The table below lists the distance to the site's neighbours and maximum gap near the Fermi level of 6 point defects in crystals that contain gallium, all calculated with PBEsol in the unnamed code.

| crystal | crystal structure | defect | mean distance to neighbours (Å) | max. gap near the Fermi level (eV) |
|---|---|---|---|---|
| Ga7InP8 | I-4m2 | As-doped, cell of 32 atoms | 2.442 | 1.281 |
| Sc2AlGaN4 | I-4 | In-doped, cell of 32 atoms | 2.140 | 2.701 |
| AlGaInSb3 | Cm | Ge-doped, cell of 36 atoms | 2.537 | 0.264 |
| GaIn2AsP2 | Cm | Cd-doped, cell of 36 atoms | 2.543 | 0.360 |
| Ba2NbGaO6 | P4/mmm | F-doped, cell of 40 atoms | 2.205 | 0.965 |
| Ga2AsP | Cm | Sn-doped, +2% biaxial strain in the (010) plane, cell of 32 atoms | 2.600 | 0.595 |

Sn-doped Ga2AsP tops the list for distance to the site's neighbours with 2.600 Å, while In-doped Sc2AlGaN4 comes last with 2.140 Å. Where the distance to the site's neighbours is larger, the maximum gap near the Fermi level is mostly smaller. The tendency has exceptions, among them Sn-doped Ga2AsP and Ge-doped AlGaInSb3. Although the distance to the site's neighbours of Sn-doped Ga2AsP is larger, at 2.600 Å against 2.537 Å, its maximum gap near the Fermi level is larger: 0.595 eV against 0.264 eV.